# Results for crystals of 5 elements: density, bulk modulus and mean nearest-neighbour distance

This table collects calculated density, bulk modulus and mean nearest-neighbour distance for 7 crystals of 5 elements, obtained with GFN1-xTB in tblite.

| crystal | structure | density (g/cm³) | bulk modulus (GPa) | mean nearest-neighbour distance (Å) |
|---|---|---|---|---|
| Al4Ga2As4PN | C222 | 4.05 | 67 | 2.27 |
| Sc2Al6Ga3InP12 | P1 | 3.02 | 70 | 2.38 |
| Al2Ga2InAs4P | Cm | 4.61 | 62 | 2.42 |
| AlGa4InAs2P4 | Cm | 4.19 | 68 | 2.42 |
| Al2Ga2SbAsP2 | Cm | 4.05 | 66 | 2.42 |
| AlGa2In2As4P | Cm | 5.09 | 65 | 2.43 |
| Ga5InSbAs2P3 | Pm | 4.74 | 65 | 2.45 |

In this table, the bulk modulus tends to fall as the density rises. AlGa4InAs2P4 has a higher density than Al2Ga2SbAsP2 (4.19 g/cm³ against 4.05 g/cm³), yet its bulk modulus is higher: 68 GPa against 66 GPa.